**Calculated net spin moments per atom for crystals that contain oxygen**

The workflow computed net spin moments per atom for 15 crystals that contain oxygen. It used PW91+U as the method and VASP as the program. The results are collected in the following table. Structure relaxation was done in a separate step with PBEsol. The chemical formula alone gives the mean atomic mass. It is listed for reference, not as a calculated result.

```
crystal	net moment per atom (μB)	mean atomic mass (u)
NbVO4 (P-42_1m)	0.333	35
Nb2CoO6 (C2/m)	0.333	38
Sr2MnGaO5F (Pmmm)	0.312	40
InNi2SbO6 (R3)	0.000	45
Sr2MnTeO6 (I4/m)	0.500	45
Sr2NiTeO6 (I4/m)	0.201	46
Sr2CoTeO6 (I4/m)	0.300	46
La2TiCoO6 (P4/mmm)	0.274	48
CdFeO2 (P4/mmm)	0.991	50
La2CoGeO6 (P4/mmm)	0.300	51
La2ZrCoO6 (P4/mmm)	0.300	52
Ta2CoO6 (C2/m)	0.333	57
KEuHfWO6 (F-43m)	0.696	65
CsTiSeO (Pmm2)	0.249	69
TiTlSeO (Pmm2)	0.109	87
```

In this table, the mean atomic mass and the net spin moment per atom show no clear relation. The largest net spin moment per atom in the table is that of CdFeO2, 0.991 μB. The smallest is that of InNi2SbO6, 0.000 μB. Compare CdFeO2 with La2CoGeO6. Their mean atomic mass values, 50 u and 51 u, are nearly the same. Their net spin moment per atom values, 0.991 μB and 0.300 μB, are clearly different.